Here are 9 point defects in crystals that contain selenium with their change in volume per atom, distance to the site's neighbours and substitution energy. None of these numbers were measured. They come from r2SCAN+D3(BJ) calculations run in the unnamed code.

| crystal | crystal structure | defect | change in volume (%) | mean distance to neighbours (Å) | substitution energy (eV) |
|---|---|---|---|---|---|
| MoSe2 | P6_3/mmc | Na-doped, cell of 24 atoms | 2.7 | 2.69 | 4.375 |
| In2Ag2Se3S | C2 | Sb-doped, cell of 32 atoms | 1.9 | 2.73 | 1.994 |
| MgSe | rock salt | Te-doped, cell of 54 atoms | 1.1 | 2.83 | 1.284 |
| HfSnSe2S2 | P3m1 | Sb-doped, cell of 24 atoms | 0.1 | 2.88 | 3.512 |
| InHgAsSe | R3m | Cd-doped, cell of 28 atoms | -0.3 | 2.62 | 1.064 |
| TaMo3Se2S6 | Pm | N-doped, cell of 24 atoms | -0.3 | 1.99 | 1.393 |
| MoSeS | P-6m2 | Cl-doped, cell of 24 atoms | -1.3 | 2.49 | 0.591 |
| Bi3SbTe5Se | R3m | As-doped, cell of 40 atoms | -1.4 | 2.85 | 1.249 |
| Bi2Sb2Te3Se3 | R3m | As-doped, cell of 40 atoms | -1.8 | 2.74 | 0.901 |

Sort the crystals by substitution energy, and the change in volume per atom mostly climbs along with it. Sb-doped HfSnSe2S2 and Sb-doped In2Ag2Se3S go against the trend. The substitution energy is 3.512 eV for Sb-doped HfSnSe2S2 and 1.994 eV for Sb-doped In2Ag2Se3S. But the change in volume per atom is 0.1 % for Sb-doped HfSnSe2S2 and 1.9 % for Sb-doped In2Ag2Se3S, so it is smaller for Sb-doped HfSnSe2S2. Na-doped MoSe2 has the highest substitution energy in the table, at 4.375 eV. Cl-doped MoSeS has the lowest, at 0.591 eV. The defects are neutral. Their energies are for atoms exchanged with the pure elements.